**Calculated elastic constant C11, Young's modulus, elastic constant C12 and minimum optical phonon frequency for crystals of three elements**

Calculations with LDA in GPAW gave the elastic constant C11, Young's modulus, elastic constant C12 and minimum optical phonon frequency listed here. The table holds 10 crystals of three elements.

<table>
<tr><th>crystal</th><th>C11 (GPa)</th><th>Young's modulus (GPa)</th><th>C12 (GPa)</th><th>min. optical phonon at Γ (cm⁻¹)</th></tr>
<tr><td>TaMoC2 (P-6m2)</td><td>566.91</td><td>485</td><td>221.1</td><td>161.54</td></tr>
<tr><td>TaRuW2 (F-43m)</td><td>473.23</td><td>335</td><td>224.7</td><td>131.67</td></tr>
<tr><td>ScAlO3 (R32)</td><td>400.97</td><td>289</td><td>174.4</td><td>216.21</td></tr>
<tr><td>InB3P4 (I-42m)</td><td>236.99</td><td>238</td><td>84.4</td><td>148.46</td></tr>
<tr><td>NiCu2Hg (P4/mmm)</td><td>226.26</td><td>165</td><td>161.3</td><td>106.49</td></tr>
<tr><td>LuZnSn (half-Heusler)</td><td>134.33</td><td>85</td><td>48.6</td><td>137.86</td></tr>
<tr><td>LiAlTe2 (R-3m)</td><td>105.31</td><td>75</td><td>27.0</td><td>67.99</td></tr>
<tr><td>ZrPI (P3m1)</td><td>101.12</td><td>62</td><td>22.7</td><td>98.86</td></tr>
<tr><td>Ta3InC (Pm-3m)</td><td>257.81</td><td>61</td><td>207.0</td><td>118.98</td></tr>
<tr><td>ZnCdTe2 (P-4m2)</td><td>82.57</td><td>54</td><td>27.4</td><td>44.56</td></tr>
</table>

ScAlO3 has the highest minimum optical phonon frequency, at 216.21 cm⁻¹. ZnCdTe2 has the lowest, at 44.56 cm⁻¹. There is a tendency here. A higher minimum optical phonon frequency mostly means a higher elastic constant C11.

The tendency does not hold for InB3P4 and TaRuW2. The minimum optical phonon frequency is 148.46 cm⁻¹ for InB3P4 and 131.67 cm⁻¹ for TaRuW2. The elastic constant C11 is 236.99 GPa for InB3P4 and 473.23 GPa for TaRuW2, so lower for InB3P4. A further exception is LuZnSn compared with Ta3InC. LuZnSn has a higher minimum optical phonon frequency (137.86 cm⁻¹ vs. 118.98 cm⁻¹), but its elastic constant C11 is lower (134.33 GPa vs. 257.81 GPa).